## Computed minimum direct gap and volume per atom for crystals that contain sodium

Listed below are 14 crystals that contain sodium with their minimum direct gap and volume per atom, all calculated with PBE using ABINIT 10.8.3.

\begin{tabular}{lrrr}
\hline
crystal & structure & minimum direct gap (eV) & volume per atom (Å³) \\
\hline
Na2Te & P6\_3/mmc & 0.92 & 28.594 \\
NaBr & rock salt & 4.05 & 27.609 \\
Na2S & Pnma & 2.09 & 22.000 \\
Na3BrO & Pm-3m & 1.88 & 19.574 \\
Cs2NaInF6 & Fm-3m & 5.31 & 18.772 \\
KNa2ScF6 & Fm-3m & 5.08 & 18.100 \\
Na2CaOF2 & P4/mmm & 2.19 & 16.984 \\
NaTi2BiO6 & C2/m & 2.95 & 15.755 \\
NaHf2BiO6 & P4mm & 2.79 & 14.320 \\
NaH & rock salt & 4.57 & 14.311 \\
Na2LiScF6 & Fm-3m & 6.12 & 12.899 \\
NaNbO3 & R3m & 3.42 & 12.759 \\
Na2NiO2 & Immm & 0.96 & 12.648 \\
Na2NiO2 & Cmc2\_1 & 1.06 & 12.191 \\
\hline
\end{tabular}

No clear trend links the volume per atom to the minimum direct gap here. Among these crystals, the minimum direct gap is largest for Na2LiScF6 (6.12 eV) and smallest for Na2Te (0.92 eV). The 4 crystals that contain fluorine have a mean minimum direct gap of 4.67 eV. The others have a mean minimum direct gap of 2.47 eV.

The calculations say nothing about whether each crystal can actually be made. Several of them are hypothetical.